Calculated change in volume per atom, substitution energy and distance to the site's neighbours for lead-doped crystals

The table below lists the change in volume per atom, substitution energy and distance to the site's neighbours of 7 lead-doped crystals, which I calculated with PET-OMat-S in UPET 0.3.1.

| crystal | crystal structure | defect | change in volume (%) | substitution energy (eV) | mean distance to neighbours (Å) |
|---|---|---|---|---|---|
| LiPd3 | Cu3Au type | Pb-doped, cell of 32 atoms | 3.1 | 0.36 | 2.84 |
| AlPt3 | I4/mcm | Pb-doped, cell of 32 atoms | 2.0 | 2.75 | 2.88 |
| Li5Al4 | P-3m1 | Pb-doped, cell of 36 atoms | 2.7 | 0.45 | 3.02 |
| AlAgTe2 | R3m | Pb-doped, cell of 28 atoms | 2.1 | -0.16 | 3.15 |
| GaInAsP | Pmm2 | Pb-doped, −1% biaxial strain in the (001) plane, cell of 32 atoms | 0.7 | 1.21 | 2.69 |
| CdPt3 | Cu3Au type | Pb-doped, cell of 32 atoms | 0.8 | 0.44 | 2.89 |
| GaInN2 | I-42d | Pb-doped, cell of 32 atoms | 3.2 | 3.06 | 2.20 |

The distance to the site's neighbours ranged from 2.20 Å for Pb-doped GaInN2 up to 3.15 Å for Pb-doped AlAgTe2. The substitution energy and the distance to the site's neighbours tended to move in opposite directions: where the substitution energy was higher, the distance to the site's neighbours was mostly smaller. One exception was Pb-doped Li5Al4: its substitution energy was higher than that of Pb-doped LiPd3 (0.45 eV against 0.36 eV), yet its distance to the site's neighbours was larger (3.02 Å against 2.84 Å). For the defect energies, the defects were neutral and atoms were exchanged with the pure elements.